## The electron affinity and layer spacing of sheets that contain tin

The table collects calculated electron affinity and layer spacing for 8 sheets that contain tin. The method was PBE+D3(BJ), and the program VASP 6.6.1.

\begin{tabular}{lrrr}
\hline
crystal & form & electron affinity (eV) & layer spacing (Å) \\
\hline
HfSn2Se6 & 2 layers & 5.54 & 6.093 \\
ZrSnN2Cl2 & 2 layers & 5.68 & 9.461 \\
Sn3Se2S4 & 2 layers & 5.22 & 5.907 \\
Sn2SeS3 & 3 layers & 5.23 & 5.889 \\
HgSnSe2 & 4 layers & 4.89 & 4.556 \\
ZrSnS4 & 4 layers & 6.39 & 5.766 \\
SnS2 & turned 180°, S over Sn & 5.27 & 5.856 \\
SnO2 & 2 layers & 6.01 & 4.632 \\
\hline
\end{tabular}

Looking down the column for layer spacing, we find the largest value for ZrSnN2Cl2 (9.461 Å) and the smallest for HgSnSe2 (4.556 Å). Knowing the layer spacing of a crystal in this table tells us little about its electron affinity.